**Formation energy and lattice parameter c of crystals of space group Pm that contain phosphorus**

For 6 crystals of space group Pm that contain phosphorus, the table gives the formation energy and lattice parameter c as PW91 calculations in GPAW yield them.

```
crystal	formation energy (eV/atom)	c (Å)
Ga5InSb3P3	-0.23	10.26
Ga6Sb3AsP2	-0.23	10.24
Ga5InSb2AsP3	-0.27	10.14
Ga5InSbAs2P3	-0.30	10.01
Ga5InAs3P3	-0.35	9.90
Al4Sb2AsP	-0.37	8.39
```

At the top of the range in lattice parameter c stands Ga5InSb3P3 with 10.26 Å. At the bottom stands Al4Sb2AsP with 8.39 Å. As a rule, the crystals with the larger lattice parameter c also show the higher formation energy.